**Mean nearest-neighbour distance and band gap for a set of crystals that contain aluminium**

This table records the mean nearest-neighbour distance and band gap calculated for 17 crystals that contain aluminium. SIESTA 5.4.2 was used with WC throughout.

```
crystal               mean nearest-neighbour distance (Å)  band gap (eV)
LiAlO2 (P4_12_12)                                   1.815          4.507
Al2O3 (C2/m)                                        1.796          4.467
Sc2AlInO6 (R3)                                      1.986          3.603
GaAl3N4 (P3m1)                                      1.908          3.337
Al2Ga3InN6 (Cm)                                     1.933          1.730
Zn2AlInO5 (P6_3/mmc)                                1.954          1.705
GaAlP2 (P-4m2)                                      2.375          1.470
ScAlIn2N4 (Cm)                                      2.018          1.317
AlAgO2 (Pna2_1)                                     1.908          0.745
GaAlSb2 (P3m1)                                      2.669          0.151
AlBiO3 (Pmm2)                                       2.011          0.000
Al3Cu (Cu3Au type)                                  2.758          0.000
NbAl3 (I4/mmm)                                      2.709          0.000
AlIn3 (P4/mmm)                                      3.133          0.000
Zn3Al (Cu3Au type)                                  2.721          0.000
TaAl (WC type)                                      2.852          0.000
AlGa3P2N2 (Cm)                                      2.060          0.000
```

Where the mean nearest-neighbour distance was larger, the band gap was usually smaller. One counterexample was GaAlSb2, whose mean nearest-neighbour distance of 2.669 Å was larger than that of AlBiO3, at 2.011 Å. Its band gap, 0.151 eV, was nevertheless larger than the 0.000 eV found for AlBiO3. A further exception was found for Sc2AlInO6 and AlAgO2: Sc2AlInO6 had the larger mean nearest-neighbour distance (1.986 Å against 1.908 Å), yet its band gap was larger than that of AlAgO2 (3.603 eV against 0.745 eV).